Formation energy and mean nearest-neighbour distance across crystals that contain tungsten

Take 14 crystals that contain tungsten. Their formation energy and mean nearest-neighbour distance were worked out with PET-OMat-S in UPET, and that is what the table shows.

| crystal | structure | formation energy (eV/atom) | mean nearest-neighbour distance (Å) |
|---|---|---|---|
| WSi2 | fluorite | 0.52 | 2.555 |
| VWSb2 | P-3m1 | 0.37 | 2.759 |
| WP | rock salt | 0.35 | 2.489 |
| Ta3W5 | Pmmm | −0.08 | 2.780 |
| TaW3 | Fm-3m | −0.08 | 2.782 |
| HfW5Si9 | Fmm2 | −0.22 | 2.600 |
| Ni2Pt2W | C2/m | −0.24 | 2.608 |
| TaWN2 | P4/mmm | −0.35 | 2.194 |
| ZrWSi4 | F222 | −0.38 | 2.573 |
| TiW3N4 | P3m1 | −0.44 | 1.968 |
| Ta4WC5 | Immm | −0.45 | 2.222 |
| VWN2 | R-3m | −0.48 | 2.107 |
| TaW2MoN4 | Amm2 | −0.53 | 2.199 |
| ZrWN2 | P-6m2 | −0.87 | 2.107 |

There is a tendency here: where the formation energy is higher, the mean nearest-neighbour distance is usually larger too. Compare WP with Ni2Pt2W. The formation energy is higher for WP (0.35 eV/atom against −0.24 eV/atom), but the mean nearest-neighbour distance of WP is smaller (2.489 Å against 2.608 Å). Of all the crystals here, the mean nearest-neighbour distance is largest for TaW3 (2.782 Å) and smallest for TiW3N4 (1.968 Å).